# Crystals of space group I4/mmm: density of states near the Fermi level, degree of spin polarisation near the Fermi level and maximum atomic spin moment

For 7 crystals of space group I4/mmm, the density of states near the Fermi level, degree of spin polarisation near the Fermi level and maximum atomic spin moment given here were computed with r2SCAN, using the unnamed code. Before these calculations, each structure was relaxed with PBE.

```
crystal	DOS within 0.2 eV of the Fermi level (states/eV per atom)	degree of spin polarisation (%)	max. spin moment of an atom (μB)
SmHfSi	1.7	74.29	5.671
PrNi2Sb2	1.3	66.75	2.384
PrPd2Sb2	1.0	65.70	2.332
Co2Cu	0.8	62.21	1.891
TiAl2Ni	0.6	48.15	1.198
Ni2Pt	1.2	70.39	0.900
La2NiS4	0.6	48.03	0.886
```

Of the crystals in the table, SmHfSi has the largest maximum atomic spin moment, at 5.671 μB, and La2NiS4 has the smallest, at 0.886 μB. There is a broad tendency for the maximum atomic spin moment to follow the density of states near the Fermi level, so that a higher density of states near the Fermi level mostly comes with a larger maximum atomic spin moment. Compare Ni2Pt with Co2Cu. The former has the higher density of states near the Fermi level, 1.2 states/eV per atom against 0.8 states/eV per atom, but its maximum atomic spin moment is smaller, 0.900 μB against 1.891 μB. Taking only the 4 crystals that contain nickel, the maximum atomic spin moment averages 1.342 μB, whereas the others average 3.298 μB.